For 14 crystals that contain germanium we compute the densities of states near the Fermi level with SCAN, using GPAW 26.7.0, and collect the results in the table below. We take the crystal structures from relaxations carried out beforehand with PBEsol. The column of mean atomic masses follows from the formulas and owes nothing to the calculations.

```
crystal            mean atomic mass (u)  DOS within 0.2 eV of the Fermi level (states/eV per atom)
Ge5C (I-4m2)                       62.5                                                       0.09
Pt2Ge (P-62m)                     154.3                                                       0.19
Si3Ge4C (Cm)                       48.3                                                       0.12
Si2GeC (P3m1)                      35.2                                                       0.23
PdPtSiGe (Pmn2_1)                 100.6                                                       0.24
CoSiGe (P6_3/mmc)                  53.2                                                       0.58
RuGe (NiAs type)                   86.8                                                       0.51
CaCu2Ge2 (I4/mmm)                  62.5                                                       0.29
Ge3Sn4 (C2/m)                      99.0                                                       0.43
Ge7Sn (Cm)                         78.4                                                       0.02
Ge7C (P3m1)                        65.1                                                       0.06
PtGe (Pnma)                       133.9                                                       0.23
TiMoSi3Ge (C2)                     50.1                                                       0.37
BeGeAs2 (R3m)                      57.9                                                       0.03
```

The density of states near the Fermi level spans a range from 0.02 states/eV per atom for Ge7Sn to 0.58 states/eV per atom for CoSiGe. Across the table, the mean atomic mass and the density of states near the Fermi level vary without a recognizable pattern. If we separate the 4 crystals that contain carbon from the rest, their mean density of states near the Fermi level is 0.12 states/eV per atom, against 0.29 states/eV per atom for the remainder.